The table below lists the lattice parameter b, mean nearest-neighbour distance and effective hole mass of 7 crystals of space group I2_12_12_1 that contain phosphorus, all calculated with HSE06 in VASP.

```
crystal  b (Å)  mean nearest-neighbour distance (Å)  hole mass (mₑ)
MgSnBiP  6.373                                2.642             0.1
MgSnSbP  6.278                                2.621             0.2
MgSnAsP  6.018                                2.551             0.3
ZnSnAsP  5.780                                2.454             0.2
ZnGeSbP  5.832                                2.451             0.1
ZnSiSbP  5.781                                2.396             0.2
ZnSiAsP  5.530                                2.319             0.3
```

At one end of the range stands MgSnBiP, whose lattice parameter b of 6.373 Å is the largest in the table, and at the other end ZnSiAsP, with 5.530 Å. In general, a larger mean nearest-neighbour distance goes along with a larger lattice parameter b in this set. ZnSnAsP and ZnGeSbP go against this: ZnSnAsP has the larger mean nearest-neighbour distance of the two (2.454 Å against 2.451 Å), yet its lattice parameter b is smaller (5.780 Å against 5.832 Å).